Table of density of states near the Fermi level and work function for films that contain tin

This table holds density of states near the Fermi level and work function for 13 films that contain tin, each obtained from revPBE calculations run in GPAW. All geometries come from a prior relaxation with PBEsol.

| crystal | crystal structure | film | DOS within 0.2 eV of the Fermi level (states/eV per atom) | work function (eV) |
|---|---|---|---|---|
| In2Sn(001) | – | 7 Å, In at the surface | 0.479 | 3.9 |
| PtSn(11-20) | NiAs type | 8.2 Å | 0.593 | 4.4 |
| ZnSnTeC(11-20) | R3m | 5.7 Å | 0.363 | 4.4 |
| Cd2Sn(001) | – | 7 Å, Cd at the surface | 0.526 | 4.0 |
| WSnTe2S2(110) | Imm2 | 16.1 Å | 0.263 | 4.7 |
| Al4Cu3Sn2(110) | – | 12 Å, Sn at the surface | 0.317 | 4.2 |
| CuSn4(110) | Ccce | 5.6 Å | 0.394 | 4.1 |
| AuSn2(111) | fluorite | 7.7 Å | 0.475 | 3.8 |
| In6Sn(110) | C2/m | 9.7 Å | 0.408 | 3.7 |
| Si13Sn2C5(11-20) | – | 8 Å, Sn at the surface | 0.259 | 3.9 |
| Si3SnC6(001) | – | 8 Å, Sn at the surface | 0.201 | 3.8 |
| AuPdSn8(010) | C222 | 11.5 Å | 0.435 | 3.9 |
| Si2GeSn(010) | Cm | 10.3 Å | 0.401 | 4.2 |

No clear relation between density of states near the Fermi level and work function appears in this table. The density of states near the Fermi level ranges from 0.201 states/eV per atom for Si3SnC6(001) to 0.593 states/eV per atom for PtSn(11-20).